This table reports the surface energy and mean nearest-neighbour distance of 12 films that contain niobium, calculated with PET-OMat-S using UPET.

| crystal | crystal structure | film | surface energy (J/m²) | mean nearest-neighbour distance (Å) |
|---|---|---|---|---|
| ScNbC2(11-20) | R-3m | 8.0 Å | 2.81 | 2.1724 |
| NbW2MoSi8(010) | Cmmm | 11.9 Å | 2.12 | 2.5585 |
| Ti2NbN3(001) | I4/mmm | 6.5 Å | 1.15 | 2.1111 |
| ZrNbSiB(11-20) | R3m | 6.8 Å | 2.21 | 2.3169 |
| NbAlO4(001) | C2/m | 12.3 Å | 0.68 | 1.8802 |
| NbNi3(100) | I4/mmm | 3.6 Å | 2.42 | 2.4599 |
| NbP(110) | I4_1md | 10.6 Å | 2.16 | 2.4989 |
| NbCrGe(10-10) | P-62m | 5.8 Å | 2.31 | 2.5713 |
| NbW8(100) | I4/mmm | 9.5 Å | 3.93 | 2.6616 |
| Ti3Nb2N5(001) | Immm | 22.8 Å | 2.15 | 2.1159 |
| NbCrW2P2(110) | P4mm | 9.0 Å | 1.65 | 2.4303 |
| ZrNbCN(110) | P4/mmm | 4.5 Å | 1.32 | 2.1554 |

At the upper end of the range of mean nearest-neighbour distance lies NbW8(100) with 2.6616 Å, and at the lower end NbAlO4(001) with 1.8802 Å. Crystals with a larger mean nearest-neighbour distance tend to have a higher surface energy as well. Compared with ScNbC2(11-20), NbW2MoSi8(010) has a larger mean nearest-neighbour distance (2.5585 Å vs. 2.1724 Å) and still a lower surface energy (2.12 J/m² vs. 2.81 J/m²), contrary to the trend. The crystals ScNbC2(11-20) and ZrNbCN(110) have almost the same mean nearest-neighbour distance, 2.1724 Å and 2.1554 Å, but clearly different values of surface energy, 2.81 J/m² and 1.32 J/m².